Calculations with PBE+D3, run in VASP, supplied the densities of states near the Fermi level of the 8 crystals of three elements collected in the table below. The structures themselves were not optimized in this step but had already been relaxed with PBEsol. The mean atomic mass does not come from the calculations at all but simply from the composition in the formula.

| crystal | structure | mean atomic mass (u) | DOS within 0.2 eV of the Fermi level (states/eV per atom) |
|---|---|---|---|
| Si2Sn3C3 | Pm | 56.0 | 0.06 |
| Si2Ge3C3 | Pm | 38.8 | 0.06 |
| Si2Ge3C | P3m1 | 47.7 | 0.08 |
| InCu3O2 | R-3m | 56.2 | 0.08 |
| Si5GeC4 | Cm | 26.1 | 0.11 |
| InCuAg2 | I-4m2 | 98.5 | 0.29 |
| Si2Pb3C3 | Pm | 89.2 | 0.29 |
| CuSn4As3 | P-6m2 | 95.4 | 0.48 |

Broadly speaking, a higher mean atomic mass goes hand in hand with a higher density of states near the Fermi level in this table. The comparison between Si2Sn3C3 and Si5GeC4 breaks the pattern. The mean atomic mass is 56.0 u for Si2Sn3C3 and 26.1 u for Si5GeC4, but the density of states near the Fermi level of Si2Sn3C3, 0.06 states/eV per atom, is lower than the 0.11 states/eV per atom found for Si5GeC4. The 5 crystals in the table that contain carbon have a mean density of states near the Fermi level of 0.12 states/eV per atom, compared with 0.28 states/eV per atom for the rest.